# The calculated volume per atom, formation energy and density of a set of crystals of space group Amm2

Using SevenNet-0 in SevenNet, we calculated the volume per atom, formation energy and density of 14 crystals of space group Amm2, and the results are collected in the table below.

```
crystal	volume per atom (Å³)	formation energy (eV/atom)	density (g/cm³)
ZnBe3O4	8.61	-2.35	3.771
Zn3CdS4	22.67	-0.71	4.000
Cu2SeSO8	12.15	-0.81	4.170
Zr3HfAl12	17.41	-0.47	4.626
ScCuSn2O6	13.49	-1.58	5.439
Ge4Sn3Pb	30.98	0.09	5.721
Ti3Co2NiSi3	13.03	-0.85	5.728
Ba2NbBiO6	17.50	-2.40	6.381
Ba2Sr2RhIrO8	15.10	-1.95	6.858
NbPb2BiO6	17.91	-1.66	7.531
FeNi2MoP2	11.77	-0.56	7.787
MnFe2Co2Ni7	11.05	-0.02	8.710
Hf3CoRu2B3	12.69	-0.72	12.056
YTaPt2	19.29	-0.86	14.203
```

For volume per atom, Ge4Sn3Pb sits at the upper end of the table with 30.98 Å³ and ZnBe3O4 at the lower end with 8.61 Å³. Knowing the volume per atom of a crystal in this table tells one little about its formation energy. These results do not reveal whether each crystal can be produced in practice. A few of them exist only on paper.